Results for crystals of three elements: effective electron mass, effective hole mass and band gap

The table below lists the effective electron mass, effective hole mass and band gap I have calculated so far for 9 crystals of three elements, using PBE in SIESTA 5.4.2. The starting point was a set of structures relaxed earlier with r2SCAN. I list the mean atomic mass for reference. It comes from the chemical formula, not from the calculations.

\begin{tabular}{lrrrr}
\hline
crystal & electron mass (mₑ) & mean atomic mass (u) & hole mass (mₑ) & band gap (eV) \\
\hline
MnCd3Te4 (Pmm2) & 0.1 & 112.8 & 0.26 & 1.032 \\
AlBiO3 (P6\_3/mmc) & 0.3 & 56.8 & 1.21 & 1.387 \\
InAg7O4 (R-3m) & 0.3 & 77.8 & 0.34 & 0.598 \\
Sc3InN4 (P2\_1/m) & 0.4 & 38.2 & 0.57 & 0.830 \\
Rb2CO3 (P6\_3/mcm) & 0.5 & 38.5 & 2.89 & 3.921 \\
Hf3Ge3N8 (C2) & 0.7 & 61.8 & 0.91 & 1.774 \\
LuNbO4 (Cmmm) & 0.8 & 55.3 & 3.13 & 2.183 \\
LiAg7O4 (R-3m) & 1.3 & 68.8 & 0.53 & 0.454 \\
ZrCoBi (half-Heusler) & 1.7 & 119.7 & 1.23 & 1.021 \\
\hline
\end{tabular}

Rb2CO3 comes out with the largest band gap in the table, 3.921 eV, while the smallest band gap, 0.454 eV, belongs to LiAg7O4. Broadly, a crystal with a larger effective hole mass also has a larger band gap in these results.

I note an exception in Sc3InN4 compared with MnCd3Te4: its effective hole mass is larger (0.57 mₑ versus 0.26 mₑ), while its band gap is smaller (0.830 eV versus 1.032 eV). Another exception comes from ZrCoBi and Hf3Ge3N8. Although ZrCoBi has the larger effective hole mass of the two (1.23 mₑ versus 0.91 mₑ), its band gap (1.021 eV) is smaller than that of Hf3Ge3N8 (1.774 eV).